**A table of isotopically pure lattice thermal conductivity at 300 K and minimum optical phonon frequency for crystals that contain zinc**

The table below lists the isotopically pure lattice thermal conductivity at 300 K and minimum optical phonon frequency of 7 crystals that contain zinc, all calculated with PET-MAD-S 1.6 in UPET 0.3.1.

| crystal | structure | lattice thermal conductivity at 300 K, single isotopes (W/(m K)) | min. optical phonon at Γ (cm⁻¹) |
|---|---|---|---|
| ZnS | P6_3mc | 39 | 55 |
| Zn4SeS3 | Pmm2 | 21 | 70 |
| MgZnSeS | R3m | 19 | 75 |
| Zn2SeS | P-4m2 | 20 | 84 |
| RbZnF3 | cubic perovskite | 4 | 125 |
| ZnCO3 | R-3c | 5 | 144 |
| LiZnN | half-Heusler | 19 | 343 |

The highest isotopically pure lattice thermal conductivity at 300 K in this table is that of ZnS, 39 W/(m K), while the lowest is that of RbZnF3, 4 W/(m K). As a rule, crystals with a higher isotopically pure lattice thermal conductivity at 300 K have a lower minimum optical phonon frequency, though there are exceptions. Compared with RbZnF3, LiZnN has the higher isotopically pure lattice thermal conductivity at 300 K (19 W/(m K) against 4 W/(m K)), yet its minimum optical phonon frequency of 343 cm⁻¹ is higher than the 125 cm⁻¹ of RbZnF3. Among the crystals in the table, 4 contain sulfur. Their mean isotopically pure lattice thermal conductivity at 300 K is 25 W/(m K), whereas the mean for the others is 9 W/(m K).